### Computed volume per atom and elastic constant C33 of crystals that contain nickel

This table gives calculated values of the volume per atom and elastic constant C33 for 19 crystals that contain nickel. All values come from SevenNet-0 calculations run in SevenNet.

| crystal | structure | volume per atom (Å³) | C33 (GPa) |
|---|---|---|---|
| LiNiO2 | P4/mmm | 8.5 | 357.99 |
| Co3Ni3Ir | R3m | 11.7 | 350.38 |
| Fe2Ni9Pt | P-3m1 | 11.3 | 317.22 |
| Al4Ni3Ag | R-3m | 13.9 | 308.83 |
| CoNiPd2 | P-6m2 | 13.5 | 287.79 |
| Ni3PdSi2 | P-3m1 | 11.9 | 281.61 |
| Ni2O3 | R-3c | 9.5 | 216.30 |
| LuGa2Ni2C | I4/mmm | 14.6 | 211.98 |
| MgNiCu | P3m1 | 13.7 | 190.68 |
| Fe3CoNi2 | P4/mmm | 11.3 | 187.61 |
| CoNiAsP | P-3m1 | 13.1 | 184.83 |
| NiAs2O6 | P-31m | 10.2 | 169.53 |
| Ga2Ni2Sn | P4/mbm | 15.0 | 163.84 |
| In2Co2NiAu | P3m1 | 15.2 | 160.96 |
| Co2NiGe6 | P-3m1 | 15.4 | 140.21 |
| In5Ni4Cu | P4/m | 15.8 | 131.83 |
| MnNi2Sb | P6_3/mmc | 14.7 | 125.64 |
| NiAu2Sn3 | R-3c | 21.7 | 123.93 |
| NiRuSn8 | I-4c2 | 23.3 | 85.27 |

If you compare the elastic constant C33 and the volume per atom column, you will see that a higher elastic constant C33 mostly goes with a smaller volume per atom. Not every pair fits. Take Al4Ni3Ag (elastic constant C33 308.83 GPa, volume per atom 13.9 Å³) and NiAs2O6 (elastic constant C33 169.53 GPa, volume per atom 10.2 Å³): Al4Ni3Ag has the higher elastic constant C33, yet its volume per atom is larger. CoNiPd2 is another exception. Its elastic constant C33 of 287.79 GPa is higher than the value of 187.61 GPa for Fe3CoNi2, yet its volume per atom, 13.5 Å³, is larger than that of Fe3CoNi2 (11.3 Å³). On average, the volume per atom is 20.0 Å³ for the 3 crystals that contain tin. For the remaining crystals it is 12.8 Å³. A close elastic constant C33 does not mean a close volume per atom. For MnNi2Sb, the elastic constant C33 is 125.64 GPa and the volume per atom 14.7 Å³, for NiAu2Sn3 the elastic constant C33 is 123.93 GPa and the volume per atom 21.7 Å³. With 23.3 Å³, the volume per atom of NiRuSn8 is the largest in this table. The volume per atom of LiNiO2, 8.5 Å³, is the smallest.